# Crystals that contain boron and their calculated net spin moment per atom outside the frozen 4f shells and volume per atom

We computed the net spin moment per atom outside the frozen 4f shells and volume per atom of 11 crystals that contain boron with PBE+U in VASP. The values are listed below. Unlike the other columns, the mean atomic mass does not come from the calculations but simply from the formula.

```
crystal	structure	net moment per atom, without frozen 4f (μB)	volume per atom (Å³)	mean atomic mass (u)
SmGdB12	P4/mmm	0.00	9.9	31.24
Eu2Tb3Si3B	P6_3/mcm	0.00	24.1	97.31
DyCo3B4O12	R32	0.00	9.2	28.73
Gd2Dy2B5	Pbam	0.00	18.7	77.06
DyFe3B4O12	R32	0.25	10.2	28.26
ErFe3B4O12	R32	0.25	10.2	28.50
Nd2EuMn11B4	P6/mmm	0.34	13.6	60.44
PrMn3B4O12	R32	0.60	10.7	27.05
Gd2Dy2Ni13B4	Cmmm	0.67	13.5	68.85
PrGdReB2	Pnma	1.48	19.8	101.20
PrEu4B3O10	Cm	1.56	14.8	52.29
```

The volume per atom ranges from 9.2 Å³ for DyCo3B4O12 to 24.1 Å³ for Eu2Tb3Si3B. Looking down the table, one sees that the volume per atom mostly follows the mean atomic mass: crystals with a higher mean atomic mass usually have a larger volume per atom. SmGdB12 is an exception to this trend: its mean atomic mass is higher than that of PrMn3B4O12 (31.24 u against 27.05 u), yet its volume per atom is smaller (9.9 Å³ against 10.7 Å³). The mean volume per atom is 11.0 Å³ for the 5 crystals that contain oxygen and 16.6 Å³ for all other entries.